This memo covers 13 crystals of three elements. For each, maximum zone-centre phonon frequency without LO shift, Young's modulus, elastic constant C44 and elastic constant C11 were calculated with SevenNet-l3i5, using SevenNet.

```
crystal                    max. phonon at Γ, no LO shift (cm⁻¹)  Young's modulus (GPa)  C44 (GPa)  C11 (GPa)
KPbCl3 (cubic perovskite)                                   127                     22          4       48.7
KTlBr2 (P-3m1)                                              110                     17          8       21.3
V4SeS7 (R3m)                                                386                     27         13       54.7
Tl2CO (P3m1)                                                451                     67         23      109.7
SrHfI2 (P-3m1)                                              144                     64         29       78.6
TiSiC2 (R3m)                                                733                    161         36      281.9
GaFe6Sn (P-6m2)                                             236                    118         41      189.8
W3SnC (Pm-3m)                                               439                    153         41      340.0
TiCo6Mo (P-6m2)                                             275                    163         56      289.4
Mg2GeO4 (I-42d)                                             736                    102         60      117.9
Hf3CrN4 (Pm-3m)                                             449                    251         70      434.6
Al2CoRu (P4/mmm)                                            347                    216         80      318.5
ScAl3O6 (R3)                                                699                    284        108      386.0
```

Crystals with a higher Young's modulus mostly have a higher elastic constant C11 as well. TiCo6Mo and W3SnC go against this. TiCo6Mo has the higher Young's modulus (163 GPa against 153 GPa), yet its elastic constant C11 is lower: 289.4 GPa against 340.0 GPa. The Young's modulus of ScAl3O6 is the highest in the set (284 GPa). The Young's modulus of KTlBr2 is the lowest (17 GPa).